# Computed effective hole mass and minimum direct gap of crystals of three elements

Each row is one of 14 crystals of three elements. The columns give the effective hole mass and minimum direct gap. These are calculated values, obtained with mBJ in VASP 6.6.1. The crystal structures were relaxed with PBEsol before these calculations.

```
crystal          structure  hole mass (mₑ)  minimum direct gap (eV)
Zr3SiO8               C2/m           3.073                     3.72
MgSeO4                Cmcm           2.540                     5.54
YTaO4             I4_1/amd           2.463                     5.83
YTaO4                 P2/c           2.250                     5.57
ZrSiO4                Cmmm           2.031                     2.67
Mg3Cd5O8              P3m1           1.467                     1.59
Cs2PtS2               Immm           1.282                     2.17
LuYO3                P-3m1           1.171                     6.30
RbLuTe2             I4/mcm           1.136                     2.39
Mg5ZnSe6              Cmmm           0.590                     1.92
ScIn5N6                 Cm           0.531                     1.52
TiSnO3    cubic perovskite           0.441                     1.48
Al3GaSb4              P3m1           0.215                     1.05
AlGa3Sb4              Pmm2           0.184                     1.09
```

The largest effective hole mass belongs to Zr3SiO8 (3.073 mₑ). The smallest effective hole mass belongs to AlGa3Sb4 (0.184 mₑ). As a rule of thumb, a larger effective hole mass comes with a larger minimum direct gap in this table. Some crystals do not follow it. Compare Zr3SiO8 and LuYO3. Zr3SiO8 has the larger effective hole mass, 3.073 mₑ against 1.171 mₑ. But its minimum direct gap is smaller, 3.72 eV against 6.30 eV. For the 8 crystals that contain oxygen, the effective hole mass averages 1.929 mₑ. For the remaining crystals it averages 0.656 mₑ.